The table lists volume per atom and density for 15 crystals that contain zinc, calculated with PET-OMat-S in UPET. The mean atomic mass is taken from the formula, not computed.

<table>
<tr><th>crystal</th><th>mean atomic mass (u)</th><th>volume per atom (Å³)</th><th>density (g/cm³)</th></tr>
<tr><td>K4ZnP2 (R-3m)</td><td>40.53</td><td>35.0</td><td>1.93</td></tr>
<tr><td>Zn2SiGeP4 (I-4)</td><td>44.42</td><td>19.9</td><td>3.71</td></tr>
<tr><td>ZnBe2Al2Cu (Pm)</td><td>33.49</td><td>13.6</td><td>4.09</td></tr>
<tr><td>MgZnF4 (I4_1/amd)</td><td>27.61</td><td>10.7</td><td>4.29</td></tr>
<tr><td>ScZn (CsCl type)</td><td>55.17</td><td>18.9</td><td>4.86</td></tr>
<tr><td>ZnPbS2 (P6_3mc)</td><td>84.17</td><td>27.0</td><td>5.17</td></tr>
<tr><td>Zn2GaCuSe4 (I-42m)</td><td>72.49</td><td>23.1</td><td>5.21</td></tr>
<tr><td>ZnCu2O4 (I4_1/amd)</td><td>36.64</td><td>11.6</td><td>5.26</td></tr>
<tr><td>Mg2Zn3CdO6 (P3m1)</td><td>37.76</td><td>10.6</td><td>5.93</td></tr>
<tr><td>Zn4Hg4SeS7 (P3m1)</td><td>85.45</td><td>23.9</td><td>5.94</td></tr>
<tr><td>ZnSn2Pb3S6 (P4mm)</td><td>93.06</td><td>25.3</td><td>6.10</td></tr>
<tr><td>InGaZnO4 (R3m)</td><td>44.85</td><td>12.2</td><td>6.12</td></tr>
<tr><td>MgZn2Hg (Heusler)</td><td>88.91</td><td>18.5</td><td>8.00</td></tr>
<tr><td>Zn6AgAu (R-3m)</td><td>87.14</td><td>15.6</td><td>9.27</td></tr>
<tr><td>Zn4CdAu2Pt (R-3m)</td><td>120.37</td><td>16.4</td><td>12.21</td></tr>
</table>

The density ranges from 1.93 g/cm³ for K4ZnP2 to 12.21 g/cm³ for Zn4CdAu2Pt. Sorting by density roughly sorts by mean atomic mass as well, with higher mean atomic masses mostly among crystals of higher density. Not every pair fits. Although the density of Mg2Zn3CdO6 is higher than that of ScZn (5.93 g/cm³, 4.86 g/cm³), its mean atomic mass, 37.76 u, is lower than the 55.17 u of ScZn. The lower density of ScZn despite its heavier atoms comes from the room they occupy: 18.9 Å³ per atom, against 10.6 Å³ for Mg2Zn3CdO6. Close in density (5.17 g/cm³, 5.26 g/cm³), ZnPbS2 and ZnCu2O4 are clearly apart in mean atomic mass (84.17 u, 36.64 u).

These results say nothing about whether every crystal listed can be made. Some have only been proposed on paper.